Using the unnamed code with r2SCAN, I calculated the volume per atom and band gap of 9 crystals of four elements, and these are the values.

| crystal | structure | volume per atom (Å³) | band gap (eV) |
|---|---|---|---|
| RbPH2O4 | I-42d | 13.0 | 6.20 |
| Al2Ga4As5P | C222 | 22.4 | 1.60 |
| CoPtSiGe | Pmn2_1 | 14.0 | 0.00 |
| MgCd2NiO4 | P3m1 | 13.8 | 0.00 |
| YAlGa2N4 | R3m | 10.4 | 1.26 |
| MgZnGe2As4 | I-4 | 23.6 | 0.78 |
| Al2GaSb2P | I-4m2 | 26.0 | 0.74 |
| HfTiVN3 | I4mm | 10.1 | 0.00 |
| ZrVN2Cl | I-4m2 | 15.5 | 0.00 |

The volume per atom ranges from 10.1 Å³ for HfTiVN3 to 26.0 Å³ for Al2GaSb2P. There is no clear pattern connecting the volume per atom with the band gap in these data. Averaged over the 3 crystals that contain nitrogen, the volume per atom is 12.0 Å³, against 18.8 Å³ for the rest.